## How crystals that contain platinum differ in Fermi velocity, degree of spin polarisation near the Fermi level, maximum atomic spin moment and density of states near the Fermi level

The table below lists the Fermi velocity, degree of spin polarisation near the Fermi level, maximum atomic spin moment and density of states near the Fermi level of 11 crystals that contain platinum, all calculated with LAK in VASP 6.6.1. Structural relaxation was done beforehand, with PBEsol.

| crystal | mean Fermi velocity (×10⁵ m/s) | degree of spin polarisation (%) | max. spin moment of an atom (μB) | DOS within 0.2 eV of the Fermi level (states/eV per atom) |
|---|---|---|---|---|
| FeCo2Pt (P-6m2) | 5.737 | 35 | 2.964 | 0.426 |
| NiCu2Pt (R3m) | 5.145 | 42 | 0.967 | 0.517 |
| CoCu2Pt (R3m) | 5.475 | 43 | 2.117 | 0.511 |
| FePt (P4/mmm) | 5.871 | 53 | 3.276 | 0.540 |
| Fe2NiPt (I4/mmm) | 5.428 | 54 | 3.100 | 0.531 |
| Fe2NiPt (Pmmm) | 4.912 | 55 | 3.101 | 0.546 |
| FeNi2Pt (P2/m) | 4.030 | 58 | 3.221 | 0.600 |
| Co2PdPt (Pmmm) | 4.205 | 62 | 2.198 | 0.703 |
| MnCo2Pt (Pmmm) | 2.812 | 64 | 3.362 | 0.898 |
| Fe2Pt (P-3m1) | 3.455 | 67 | 3.094 | 0.845 |
| Ni2PdPt (Cmmm) | 3.560 | 70 | 0.989 | 0.942 |

Ni2PdPt tops the list for density of states near the Fermi level with 0.942 states/eV per atom, while FeCo2Pt comes last with 0.426 states/eV per atom. By and large, the higher the density of states near the Fermi level, the higher the degree of spin polarisation near the Fermi level. Not every pair fits. With a density of states near the Fermi level of 0.517 states/eV per atom, NiCu2Pt is ahead of CoCu2Pt at 0.511 states/eV per atom, but its degree of spin polarisation near the Fermi level of 42 % is lower than the 43 % of CoCu2Pt.